The table covers 13 point defects in crystals that contain cadmium. For each one it lists the gap between filled and empty levels, outward shift of the neighbours, maximum shift of a host atom and defect formation energy, as calculated in VASP with PBEsol.

```
crystal,crystal structure,defect,gap between filled and empty levels (eV),mean outward shift of neighbours (Å),max. shift of a host atom (Å),defect formation energy (eV)
Mg6ZnCdO8,P4/mmm,"O vacancy (next to 2 Cd and 4 Mg), cell of 31 atoms",2.05,-0.08,0.6,3.894
ZnCd3Se2S2,P3m1,"Se vacancy (next to 4 Cd), cell of 31 atoms",0.95,-0.25,0.6,2.380
Mg3Zn3CdHg5S12,P31m,"S vacancy (site 4 of 6), cell of 23 atoms",1.15,-0.35,0.6,1.663
CdSe,zinc blende,"Se vacancy, cell of 31 atoms",1.41,-0.49,0.5,2.859
MgZnCd2O4,Amm2,"Zn vacancy, cell of 31 atoms",0.00,0.35,0.4,5.856
CdMoSiO6,P312,"O vacancy, cell of 26 atoms",0.00,0.28,0.4,3.925
ZnCdSnO4,Imma,"O vacancy (next to 2 Cd, 1 Sn and 1 Zn), cell of 27 atoms",0.36,0.01,0.4,3.209
Mg5CdO6,C2/m,"O vacancy (next to 2 Cd and 4 Mg), cell of 23 atoms",2.05,-0.03,0.3,4.567
MgZn2CdO4,Pm,"Cd-on-Mg antisite, cell of 32 atoms",0.55,0.19,0.2,3.335
TiCd2SnO6,R3,"Cd vacancy (site 1 of 2), cell of 39 atoms",0.00,0.10,0.2,5.288
ZnCd2HgTe4,P3m1,"Cd-on-Zn antisite, cell of 32 atoms",0.23,0.12,0.1,-0.085
Cd2SeS,P3m1,"Se-on-S antisite (site 2 of 2), cell of 32 atoms",0.64,0.08,0.1,0.126
HgCdTe2,P3m1,"Hg-on-Cd antisite, cell of 36 atoms",0.00,0.01,0.0,0.476
```

Of all the crystals listed, the Zn vacancy in MgZnCd2O4 has the largest outward shift of the neighbours (0.35 Å) and the Se vacancy in CdSe the smallest (−0.49 Å). Here gap between filled and empty levels and outward shift of the neighbours tend to go in opposite directions: where the gap between filled and empty levels is larger, the outward shift of the neighbours is mostly smaller. A counterexample is the Cd-on-Mg antisite in MgZn2CdO4, which has a larger gap between filled and empty levels than the Hg-on-Cd antisite in HgCdTe2 (0.55 eV against 0.00 eV) and still an outward shift of the neighbours that is larger (0.19 Å against 0.01 Å). Each defect is taken as neutral, and any atom added or removed is exchanged with the pure element.